**Computed surface energy and work function of films with (101) faces**

We calculate the surface energy and work function of 8 films with (101) faces with r2SCAN in VASP 6.6.1 and collect the values in the table below.

```
crystal        crystal structure    film  surface energy (J/m²)  work function (eV)
TaSn2(101)                I4/mcm   8.6 Å                    1.1               4.357
Ti5AlSb2(101)             I4/mcm   6.9 Å                    1.7               3.793
BaRh2As2(101)             I4/mmm   7.7 Å                    0.8               3.782
Zr2Rh(101)                I4/mcm   8.4 Å                    1.8               3.686
Ni2B(101)                 I4/mcm   4.8 Å                    2.4               4.974
Hf3Si2(101)               P4/mbm   9.6 Å                    2.5               3.702
Mg2Pt(101)                I4/mcm  10.5 Å                    1.2               3.853
Sc3AlCu2(101)             P4/mmm   6.1 Å                    1.6               3.664
```

The work function ranges from 3.664 eV for Sc3AlCu2(101) to 4.974 eV for Ni2B(101). The table reveals no clear link between the work function and the surface energy.